### Crystals of space group R3 that contain oxygen: lattice parameter c and volume per atom

Below are calculated lattice parameter c and volume per atom for 15 crystals of space group R3 that contain oxygen. The values come from r2SCAN+D3(BJ)-ATM calculations run in the unnamed code.

\begin{tabular}{lrr}
\hline
crystal & c (Å) & volume per atom (Å³) \\
\hline
YAl3O6 & 13.1510 & 9.5 \\
Zn2SiSnO6 & 13.2160 & 9.7 \\
YAlGaInO6 & 13.2204 & 10.6 \\
Ti2AlCuO6 & 13.4297 & 9.7 \\
HfZn2SiO6 & 13.4585 & 9.9 \\
YGa3O6 & 13.6521 & 10.6 \\
LiTa2AgO6 & 13.8255 & 11.4 \\
KLiTa2O6 & 13.8734 & 12.2 \\
KLiNb2O6 & 13.9877 & 12.4 \\
HfZn2SnO6 & 14.0416 & 11.4 \\
LaSc2BiO6 & 14.1360 & 13.4 \\
Y3AlO6 & 14.1766 & 12.5 \\
LaLuSc2O6 & 14.2377 & 12.9 \\
Sc3GaO6 & 14.7077 & 11.8 \\
SrCaTi2O6 & 15.3074 & 12.5 \\
\hline
\end{tabular}

The lattice parameter c follows the volume per atom in most cases: a larger volume per atom, a larger lattice parameter c. LaSc2BiO6 and Sc3GaO6 do not follow this: LaSc2BiO6 has the larger volume per atom (13.4 Å³ against 11.8 Å³), but its lattice parameter c is smaller (14.1360 Å against 14.7077 Å). The volume per atom ranges from 9.5 Å³ for YAl3O6 to 13.4 Å³ for LaSc2BiO6.